Calculated defect formation energy, maximum shift of a host atom, outward shift of the neighbours and density of states near the Fermi level of point defects in crystals that contain magnesium

The defect formation energy, maximum shift of a host atom, outward shift of the neighbours and density of states near the Fermi level below were calculated for 16 point defects in crystals that contain magnesium with r2SCAN, using the unnamed plane-wave code.

| crystal | crystal structure | defect | defect formation energy (eV) | max. shift of a host atom (Å) | mean outward shift of neighbours (Å) | DOS within 0.4 eV of the Fermi level (states/eV per atom) |
|---|---|---|---|---|---|---|
| LiMg14Sn | Amm2 | Li-on-Mg antisite (site 7 of 7), cell of 32 atoms | -0.19 | 0.03 | 0.0 | 0.35 |
| Li2Mg | Cmcm | Li-on-Mg antisite, cell of 36 atoms | -0.01 | 0.07 | 0.0 | 0.45 |
| Mg3Sn | P6_3/mmc | Sn-on-Mg antisite, cell of 24 atoms | 0.09 | 0.16 | 0.0 | 0.37 |
| CaMg2 | P6_3/mmc | Mg-on-Ca antisite, cell of 36 atoms | 0.24 | 0.08 | 0.0 | 0.59 |
| Mg2ZnAg | Heusler | Zn-on-Mg antisite, cell of 32 atoms | 0.40 | 0.09 | -0.1 | 0.25 |
| YMgAg | P-62m | Mg vacancy (9-fold site), cell of 26 atoms | 0.58 | 0.78 | -0.2 | 0.84 |
| Mg3ZnIn2 | P-62m | In vacancy, cell of 35 atoms | 0.60 | 0.13 | -0.1 | 0.38 |
| MgSc | CsCl type | Sc-on-Mg antisite, cell of 32 atoms | 0.64 | 0.06 | 0.0 | 1.11 |
| LiMg14Zr | Amm2 | Mg vacancy (site 1 of 7), cell of 31 atoms | 0.89 | 0.04 | 0.0 | 0.46 |
| Mg4Ag3Au | Im-3m | Mg-on-Au antisite, cell of 64 atoms | 1.12 | 0.11 | 0.1 | 0.27 |
| MgAl2Cu | Cmcm | Mg vacancy, cell of 31 atoms | 1.42 | 0.07 | 0.0 | 0.27 |
| LaMgGa | P-62m | Mg vacancy, cell of 26 atoms | 1.48 | 0.18 | 0.0 | 0.49 |
| MgNbPt2 | P4/mmm | Nb-on-Mg antisite, cell of 32 atoms | 1.62 | 0.06 | 0.0 | 0.52 |
| MgZn2As2P4 | P-42m | Mg vacancy, cell of 35 atoms | 1.74 | 0.87 | -0.1 | 0.27 |
| MgCd3Se4 | R-3m | Cd vacancy (site 1 of 2), cell of 31 atoms | 2.89 | 0.10 | 0.0 | 0.48 |
| MgAl3B8 | Pmmm | B vacancy (site 3 of 3), cell of 47 atoms | 2.98 | 0.15 | 0.1 | 0.14 |

Of all entries, the Sc-on-Mg antisite in MgSc has the highest density of states near the Fermi level (1.11 states/eV per atom) and the B vacancy in MgAl3B8 the lowest (0.14 states/eV per atom). No clear link between outward shift of the neighbours and density of states near the Fermi level appears here. The energies given are for neutral defects and for atoms exchanged with the pure elements.